## Calculated Young's modulus, density, lattice parameter a and Poisson's ratio for crystals of space group I4/mmm

I ran LDA calculations in CP2K for 11 crystals of space group I4/mmm, and the table collects their Young's modulus, density, lattice parameter a and Poisson's ratio.

```
crystal    Young's modulus (GPa)  density (g/cm³)   a (Å)  Poisson's ratio
Ge3Te2S                   107.03             6.00  4.0477            0.207
Ca4As2O                   114.85             3.59  4.4664            0.207
Ca4P2O                    119.17             2.73  4.4257            0.215
Ca4Sb2O                    94.83             4.14  4.5985            0.221
Ca4Bi2O                    87.42             5.67  4.6445            0.224
MnSi2                     333.25             5.48  3.0498            0.234
YSc2InN4                  318.63             5.99  4.6028            0.238
YSc2GaN4                  317.48             5.54  4.5648            0.244
Pb3SeS2                    89.97             8.35  4.1553            0.261
SnPb2SeS2                  88.61             7.55  4.1225            0.266
VCo2Si2                   223.92             6.37  3.4987            0.325
```

On the whole, Poisson's ratio rises with density in this table, with some exceptions. One case against the trend: for Ge3Te2S the density is 6.00 g/cm³ and the Poisson's ratio is 0.207, for MnSi2 the density is 5.48 g/cm³ and the Poisson's ratio is 0.234. The higher density here comes with the lower Poisson's ratio. The Poisson's ratio along Ca4P2O 0.215, Ca4As2O 0.207, Ca4Sb2O 0.221, Ca4Bi2O 0.224, where one element moves down its group, goes up at some steps and down at others. Mean Poisson's ratio: 0.217 for the 4 crystals that contain calcium, 0.254 for all others.